For each of 10 point defects in crystals that contain niobium, the table gives the density of states near the Fermi level and change in volume per atom as calculated with r2SCAN in the unnamed plane-wave code.

| crystal | crystal structure | defect | DOS within 0.4 eV of the Fermi level (states/eV per atom) | change in volume (%) |
|---|---|---|---|---|
| ZrHf2NbN4 | Cmmm | Cl-doped, cell of 32 atoms | 0.311 | 3.3 |
| NbNiSi | half-Heusler | Pt-doped, cell of 24 atoms | 0.629 | 2.3 |
| NbB2 | P6/mmm | 2.78% Al | 0.331 | 2.1 |
| TaNb4N5 | P-6m2 | 5% C | 0.199 | 0.2 |
| Nb2GaC | P6_3/mmc | Al-doped, cell of 32 atoms | 0.379 | 0.1 |
| HfNb3Mo2N6 | P3m1 | W-doped, cell of 48 atoms | 0.380 | 0.0 |
| BaNb4O6 | P4/mmm | Ta-doped, cell of 33 atoms | 0.230 | -0.1 |
| NbAu2 | P6/mmm | Ti-doped, cell of 27 atoms | 0.345 | -0.2 |
| NbC | rock salt | W-doped, cell of 32 atoms | 0.356 | -0.6 |
| NbSi6C7 | R3m | 16.7% P | 0.190 | -1.4 |

The density of states near the Fermi level ranges from 0.190 states/eV per atom for NbSi6C7 with 16.7% P to 0.629 states/eV per atom for Pt-doped NbNiSi. Sorting by density of states near the Fermi level does not bring the values of change in volume per atom into any recognizable order.